### Calculated volume per atom and Young's modulus for crystals of four elements

Calculated volume per atom and Young's modulus of 16 crystals of four elements are collected in the table. All values were obtained with MACE-MPA-0 in MACE 0.3.16.

```
crystal,volume per atom (Å³),Young's modulus (GPa)
BiSbTe2S (Cm),33.92,17
Si2Ge3Pb2C (Fmm2),22.71,36
SrCaAl4Si4 (P2/m),21.80,80
Si5Ge2Sn2C (Cm),21.22,81
HfTiSi2Ge2 (C2),16.00,216
Si8GeSn2C5 (Cm),15.79,94
TaVRuW (F-43m),15.37,257
LaYGe2O7 (C2),15.18,84
YHfFe2Co2 (Imm2),14.89,116
PdPtIr2Si4 (Pm),14.77,220
Co2NiRuSi8 (P4/mmm),13.57,125
TaNbV2Ni12 (Fmm2),11.87,225
Co3Ni3WMo (P-6m2),11.73,292
Fe4CoNi2Cu (P4/mmm),11.62,163
ZrHfTi4N6 (Cm),10.48,332
TaVBe2B2 (P-6m2),9.22,596
```

The volume per atom is largest for BiSbTe2S (33.92 Å³) and smallest for TaVBe2B2 (9.22 Å³). Crystals with a higher Young's modulus tend to have a smaller volume per atom. TaVRuW departs from this trend. Its Young's modulus is higher than that of Co2NiRuSi8 (257 GPa against 125 GPa), yet its volume per atom is larger (15.37 Å³ against 13.57 Å³). The 4 crystals that contain nickel have a mean volume per atom of 12.20 Å³, compared with 17.61 Å³ for the others.